## Summary of distance to the site's neighbours and change in volume per atom for point defects in crystals that contain oxygen

Below are 13 point defects in crystals that contain oxygen. Their distance to the site's neighbours and change in volume per atom were calculated using r2SCAN as implemented in VASP.

```
crystal    crystal structure                                          defect  mean distance to neighbours (Å)  change in volume (%)
MgO                rock salt                      Al-doped, cell of 54 atoms                            1.983                 1.099
BaTiO3                  Amm2                      Gd-doped, cell of 30 atoms                            2.762                -2.601
Ag2O                    Cmme  25% N, +1.6% biaxial strain in the (110) plane                            2.014                -2.101
SiO2                  rutile                                        12.5% Na                            2.045                 6.146
LaAlO3                  Imma                                          25% Ca                            2.675                -1.431
La3AlO                 Pm-3m                       N-doped, cell of 40 atoms                            2.498                 0.470
Ba2HfTiO6               Amm2                      Ni-doped, cell of 40 atoms                            1.877                -0.874
Ba3Ti2O7                Fmm2                       H-doped, cell of 24 atoms                            2.175                 0.091
Ba3Zr2O7              I4/mmm                       F-doped, cell of 24 atoms                            2.339                 0.540
Ba2YCu3O8             P4/mmm                                         6.25% S                            2.157                 5.073
HfIrRu2O8               Immm                       N-doped, cell of 24 atoms                            1.981                 0.622
Ta2O5                   Cmmm                                          10% Cl                            2.409                 7.220
ZnCd3O4                P-43m                      In-doped, cell of 32 atoms                            2.084                 2.093
```

Across these crystals, the distance to the site's neighbours shows no clear trend with the change in volume per atom. The change in volume per atom ranges from -2.601 % for Gd-doped BaTiO3 to 7.220 % for Ta2O5 with 10% Cl. Of the crystals listed, 3 contain titanium. Their mean change in volume per atom is -1.128 %, compared with 1.973 % for the rest.